## Results for crystals that contain lutetium: band gaps

We computed band gaps with AM05 in VASP for 11 crystals that contain lutetium, and the table gives the results. For the structures, we relied on a prior relaxation with r2SCAN. The mean atomic mass simply comes from the formula and is not an output of the calculations.

```json
[
  {"crystal": "Lu5Sn3", "structure": "P6_3/mcm", "band gap (eV)": 0.0, "mean atomic mass (u)": 153.9},
  {"crystal": "Lu3N2", "structure": "R-3m", "band gap (eV)": 0.0, "mean atomic mass (u)": 110.6},
  {"crystal": "NaLi2Lu3Rh3Sb3", "structure": "Imm2", "band gap (eV)": 0.4, "mean atomic mass (u)": 103.0},
  {"crystal": "Lu3NbO7", "structure": "Cmcm", "band gap (eV)": 2.6, "mean atomic mass (u)": 66.3},
  {"crystal": "LuYO3", "structure": "C2/m", "band gap (eV)": 4.1, "mean atomic mass (u)": 62.4},
  {"crystal": "La2LuY3O9", "structure": "P3m1", "band gap (eV)": 4.1, "mean atomic mass (u)": 57.6},
  {"crystal": "LuYCl3F3", "structure": "Fmm2", "band gap (eV)": 4.4, "mean atomic mass (u)": 53.4},
  {"crystal": "LaLuSc2O6", "structure": "I-42m", "band gap (eV)": 3.4, "mean atomic mass (u)": 50.0},
  {"crystal": "LuYF6", "structure": "Fm-3m", "band gap (eV)": 6.7, "mean atomic mass (u)": 47.2},
  {"crystal": "LaLuAl2O6", "structure": "I-42m", "band gap (eV)": 3.8, "mean atomic mass (u)": 46.4},
  {"crystal": "LuPO4", "structure": "I4_1/amd", "band gap (eV)": 6.1, "mean atomic mass (u)": 45.0}
]
```

If you compare crystals two at a time, the one with the higher mean atomic mass mostly has the smaller band gap. The tendency does not hold for LuYCl3F3 compared with LaLuAl2O6. Although the mean atomic mass of LuYCl3F3 is higher, at 53.4 u against 46.4 u, its band gap of 4.4 eV is larger than the 3.8 eV of LaLuAl2O6. With mean atomic masses of 47.2 u and 46.4 u, LuYF6 and LaLuAl2O6 are almost alike in this respect, yet their band gaps differ clearly (6.7 eV and 3.8 eV).